# Mean nearest-neighbour distance, minimum direct gap and formation energy of crystals of space group P-6m2

Here we compare 15 crystals of space group P-6m2. For each, the table gives the mean nearest-neighbour distance, minimum direct gap and formation energy. These were calculated with r2SCAN, using VASP.

| crystal | mean nearest-neighbour distance (Å) | minimum direct gap (eV) | formation energy (eV/atom) |
|---|---|---|---|
| BeIn2P2S | 2.3392 | 0.8 | −0.16 |
| KSr2AsCl2 | 3.1285 | 0.9 | −1.94 |
| La2BeSb2Se | 2.7287 | 1.0 | −0.88 |
| CsZnP | 2.8279 | 1.2 | −0.53 |
| SrLi4CS | 2.2637 | 1.3 | −0.26 |
| Y5GaN6 | 2.2549 | 1.4 | −1.57 |
| Zn2SeS | 2.5897 | 1.5 | −0.56 |
| Sc5GaN6 | 2.1255 | 1.9 | −1.78 |
| Ag2SiPbO4 | 2.0199 | 2.0 | −0.92 |
| LaYO3 | 2.3378 | 2.6 | −3.57 |
| Ca3ZnO4 | 2.1992 | 2.8 | −2.68 |
| ScAlGa2O6 | 1.9523 | 3.2 | −2.65 |
| YSc2AlO6 | 2.0191 | 4.0 | −3.54 |
| La2YAlO6 | 2.1110 | 4.2 | −3.60 |
| HfSiO4 | 1.6929 | 5.3 | −3.30 |

The largest mean nearest-neighbour distance in the table is that of KSr2AsCl2. The smallest is that of HfSiO4. Look at the mean nearest-neighbour distance and the minimum direct gap side by side. Where the mean nearest-neighbour distance is larger, the minimum direct gap is mostly smaller.

Compare CsZnP with BeIn2P2S. The mean nearest-neighbour distance of CsZnP is larger, 2.8279 Å against 2.3392 Å. But the minimum direct gap of CsZnP is larger, 1.2 eV against 0.8 eV. Zn2SeS and SrLi4CS give another counterexample. Here Zn2SeS has a larger mean nearest-neighbour distance than SrLi4CS, at 2.5897 Å versus 2.2637 Å. But the minimum direct gap of Zn2SeS is larger, at 1.5 eV versus 1.3 eV. The mean nearest-neighbour distance of Ag2SiPbO4 is 2.0199 Å, and that of YSc2AlO6 is 2.0191 Å. These are close. The minimum direct gap is not: 2.0 eV for Ag2SiPbO4, 4.0 eV for YSc2AlO6.